**Volume per atom and shear modulus: crystals that contain germanium**

We calculated the volume per atom and shear modulus of 12 crystals that contain germanium with PET-OMat-S, using UPET. The table collects the results.

```
crystal          structure  volume per atom (Å³)  shear modulus (GPa)
Si3Ge2SnN8              Cm                   9.9                181.6
VWSi3Ge               P4mm                  13.7                136.0
Mn3Fe6Si2Ge           Immm                  11.1                118.1
HfMn3Fe3Si4Ge2          P1                  13.0                 99.7
Fe6SiGe             P4/mmm                  11.7                 68.2
Fe3Ge           Cu3Au type                  12.0                 64.4
Ni4PtSi2Ge            Pmm2                  12.4                 44.6
GeSn3C2              I-4m2                  20.4                 39.8
Si8GeSn2C               Cm                  22.3                 39.4
Hg2GeSnAs4             I-4                  28.2                 21.9
SiGe3Sn6Pb2             C2                  32.8                 21.5
CaGeP2                P3m1                  26.7                  6.5
```

Crystals with a higher shear modulus mostly have a smaller volume per atom. VWSi3Ge and Fe6SiGe go against this. VWSi3Ge has the higher shear modulus, 136.0 GPa to 68.2 GPa, while its volume per atom of 13.7 Å³ is larger than the 11.7 Å³ of Fe6SiGe. Of the crystals here, 4 contain iron. The volume per atom averages 11.9 Å³ among them and 20.8 Å³ among the rest.